### A look at Debye temperature and band gap in crystals that contain calcium

For 7 crystals that contain calcium, the Debye temperature and band gap shown below come from calculations with optB88-vdW, run in CP2K.

```json
[
  {"crystal": "CaS (rock salt)", "elastic Debye temperature (K)": 471, "band gap (eV)": 2.4},
  {"crystal": "SrCa3 (Cu3Au type)", "elastic Debye temperature (K)": 178, "band gap (eV)": 0.0},
  {"crystal": "Ca3Tl2Cd (P-3m1)", "elastic Debye temperature (K)": 189, "band gap (eV)": 0.0},
  {"crystal": "SrCa2As2 (P-3m1)", "elastic Debye temperature (K)": 269, "band gap (eV)": 1.5},
  {"crystal": "CaSnO3 (cubic perovskite)", "elastic Debye temperature (K)": 568, "band gap (eV)": 1.2},
  {"crystal": "CaCdAu2 (Heusler)", "elastic Debye temperature (K)": 158, "band gap (eV)": 0.0},
  {"crystal": "Ca6BiSbN2 (Fm-3m)", "elastic Debye temperature (K)": 390, "band gap (eV)": 0.4}
]
```

Where the band gap is larger, the Debye temperature is mostly higher too. Not every pair fits. With a band gap of 2.4 eV, CaS is ahead of CaSnO3 at 1.2 eV, but its Debye temperature of 471 K is lower than the 568 K of CaSnO3.